Values of elastic constant C12, minimum optical phonon frequency and volume per atom are given for 7 crystals of space group P3m1 that contain phosphorus. All were calculated with MACE-MPA-0 in MACE.

| crystal | C12 (GPa) | min. optical phonon at Γ (cm⁻¹) | volume per atom (Å³) |
|---|---|---|---|
| In3SbAsP | 36 | 33.2 | 30.6 |
| ZnSnAsP | 50 | 60.9 | 24.9 |
| BaZn2AsP | 32 | 69.7 | 23.7 |
| Al3In3P4N2 | 70 | 40.0 | 19.8 |
| InBP2 | 41 | 87.0 | 18.3 |
| B3SbAsP | 98 | 90.5 | 14.7 |
| CrCoAsP | 78 | 154.8 | 13.3 |

BaZn2AsP has the lowest elastic constant C12 in the table, at 32 GPa. The highest elastic constant C12, 98 GPa, is found for B3SbAsP. Crystals with a larger volume per atom tend to have a lower elastic constant C12. An exception is In3SbAsP: its volume per atom is larger than that of BaZn2AsP (30.6 Å³ against 23.7 Å³), but its elastic constant C12 is higher (36 GPa against 32 GPa).